Calculations with FLEUR MaX-R8.1 at the LDA (VWN) level yielded the net spin moment per atom and Fermi velocity reported below for 11 crystals that contain copper. The geometries were taken from earlier relaxations performed with PBEsol. The mean atomic mass requires no calculation, as it is fixed by the chemical formula.

| crystal | mean atomic mass (u) | net moment per atom (μB) | mean Fermi velocity (×10⁵ m/s) |
|---|---|---|---|
| EuCdCuPd (F-43m) | 108.58 | 1.7 | 2.70 |
| LaMnCu2 (P4/mmm) | 80.23 | 1.0 | 4.02 |
| CoNiCuRu (F-43m) | 70.56 | 0.7 | 1.21 |
| AlCoCuRu (P4mm) | 62.63 | 0.3 | 2.43 |
| CoCu (P-3m1) | 61.24 | 0.8 | 4.15 |
| CoNiCu2 (Cm) | 61.18 | 0.5 | 2.53 |
| Ni2Cu (I4/mmm) | 60.31 | 0.3 | 2.25 |
| Co2NiCu (I4/mmm) | 60.03 | 0.9 | 2.62 |
| CoNi2Cu (F-43m) | 59.97 | 0.6 | 1.76 |
| FeCu (P4/mmm) | 59.70 | 1.2 | 3.46 |
| MgCuO2 (R-3m) | 29.96 | 0.0 | 1.33 |

A higher Fermi velocity is mostly found in crystals whose net spin moment per atom is also larger. This trend does not hold for every pair, however. Of CoNiCuRu and AlCoCuRu, CoNiCuRu has the larger net spin moment per atom (0.7 μB against 0.3 μB), yet its Fermi velocity (1.21 ×10⁵ m/s) is lower than that of AlCoCuRu (2.43 ×10⁵ m/s). Of all entries, CoCu shows the highest Fermi velocity, 4.15 ×10⁵ m/s, and CoNiCuRu the lowest, 1.21 ×10⁵ m/s. Averaged over the 5 crystals that contain nickel, the Fermi velocity is 2.07 ×10⁵ m/s, compared with 3.02 ×10⁵ m/s for the others.